# Computed volume per atom and density for a set of crystals that contain lead

Table 1 gives calculated values of volume per atom and density for 13 crystals that contain lead. The calculations used PBEsol and were run in VASP. The mean atomic mass is not a calculated result. It follows directly from the chemical formula.

| crystal | structure | volume per atom (Å³) | mean atomic mass (u) | density (g/cm³) |
|---|---|---|---|---|
| SrAl2PbO6 | P4/mmm | 10.732 | 44 | 6.9 |
| TiMoPb2O6 | P4/mmm | 12.312 | 65 | 8.8 |
| PbAsO3 | Fm-3m | 12.373 | 66 | 8.9 |
| TiPbSeO2 | Pmm2 | 17.488 | 73 | 7.0 |
| GePbCO | R3m | 15.790 | 77 | 8.1 |
| PbO2 | P4_2/mnm | 14.227 | 80 | 9.3 |
| MgPb2S3 | Immm | 23.074 | 89 | 6.4 |
| SiGe2Pb | P3m1 | 25.880 | 95 | 6.1 |
| Zn3Pb3Se5S | P3m1 | 28.056 | 104 | 6.1 |
| NaPbSb | P4/nmm | 33.029 | 117 | 5.9 |
| CdPb3Te2Se2 | R-3m | 29.242 | 143 | 8.1 |
| Sn2Pb | antifluorite | 32.750 | 148 | 7.5 |
| NaPb3 | P4/mmm | 28.476 | 161 | 9.4 |

In most cases, a larger volume per atom goes with a higher mean atomic mass. The trend does not hold for NaPbSb relative to NaPb3. The volume per atom is larger for NaPbSb (33.029 Å³) than for NaPb3 (28.476 Å³). The mean atomic mass of NaPbSb (117 u) is nonetheless lower than that of NaPb3 (161 u). Another exception involves TiPbSeO2 and PbO2. Here TiPbSeO2 has a larger volume per atom, 17.488 Å³ versus 14.227 Å³. Its mean atomic mass of 73 u is still lower than the 80 u of PbO2.